Below are formation energy and volume per atom for 12 crystals that contain germanium. The values come from MACE-MPA-0 calculations run in MACE 0.3.16. The formula alone gives the mean atomic mass. It is not an output of the calculations.

```
crystal	structure	formation energy (eV/atom)	volume per atom (Å³)	mean atomic mass (u)
Si2GeN4	I-42d	-0.7033	10.4	26
TiGe2O6	C222	-2.2375	18.0	32
SiGe2SnO8	Cmmm	-1.9885	9.9	35
GeSnO4	Cmmm	-1.7595	11.1	43
GePbO4	Cmmm	-1.3017	12.1	57
Hf3Ge3N8	Pm	-0.7469	14.4	62
Ge5C	P3m1	0.3849	19.3	63
Ge7C	Cm	0.2802	20.2	65
Cu2GeSe3	Cm	-0.2145	22.4	73
Ge7Sn5	C2	0.1620	25.7	92
Co2Pt2SiGe	P-6m2	-0.2515	13.4	101
Ge2Te6C	C222	0.4532	41.3	103
```

The table shows a tendency: a higher mean atomic mass goes mostly with a higher formation energy. Co2Pt2SiGe and Ge5C go against this. Co2Pt2SiGe has the higher mean atomic mass (101 u against 63 u), yet its formation energy is lower: -0.2515 eV/atom against 0.3849 eV/atom.

The same break shows for GeSnO4 against Si2GeN4. With the higher mean atomic mass, 43 u against 26 u, GeSnO4 still has a formation energy that is lower, -1.7595 eV/atom against -0.7033 eV/atom. Compare Hf3Ge3N8 (mean atomic mass 62 u, formation energy -0.7469 eV/atom) with Ge5C (mean atomic mass 63 u, formation energy 0.3849 eV/atom). Close in the first, clearly apart in the second. Mean formation energy: -1.8218 eV/atom for the 4 crystals that contain oxygen, -0.0795 eV/atom for the others. 0.4532 eV/atom for Ge2Te6C is the highest formation energy listed. The lowest is -2.2375 eV/atom, for TiGe2O6.